The values in this table were calculated, not taken from elsewhere: work function and density of states near the Fermi level for 12 films that contain silicon, from PBE runs in PySCF. I used structures that had been relaxed beforehand with PBEsol.

| crystal | crystal structure | film | work function (eV) | DOS within 0.2 eV of the Fermi level (states/eV per atom) |
|---|---|---|---|---|
| Re2SiGe(100) | P2_1 | 4.8 Å | 4.8 | 0.692 |
| Pt2SiGe(100) | Pmn2_1 | 7.3 Å | 4.7 | 0.411 |
| In4Au3Si2(111) | – | 11 Å, Si at the surface | 4.7 | 0.322 |
| MoSiAs(001) | – | 8 Å, As at the surface | 4.7 | 0.687 |
| NbW2Si6(001) | Fmmm | 6.8 Å | 4.6 | 0.618 |
| TaSiGe(0001) | – | 9 Å, Si at the surface | 4.5 | 0.646 |
| WSi2(001) | I4/mmm | 3.9 Å | 4.5 | 1.063 |
| Si2Ge3Pb(010) | Imm2 | 6.1 Å | 4.5 | 0.269 |
| Co3Cu2Si4(111) | – | 9 Å, Cu at the surface | 4.4 | 0.369 |
| AlPt4Si3(100) | – | 11 Å, Al at the surface | 4.3 | 0.450 |
| NbSi2(0001) | P6_222 | 8.8 Å | 4.2 | 0.756 |
| LaSi(010) | Pnma | 7.9 Å | 2.9 | 0.702 |

Across these crystals, knowing the density of states near the Fermi level told little about the work function. The smallest work function belonged to LaSi(010) (2.9 eV) and the largest work function to Re2SiGe(100) (4.8 eV).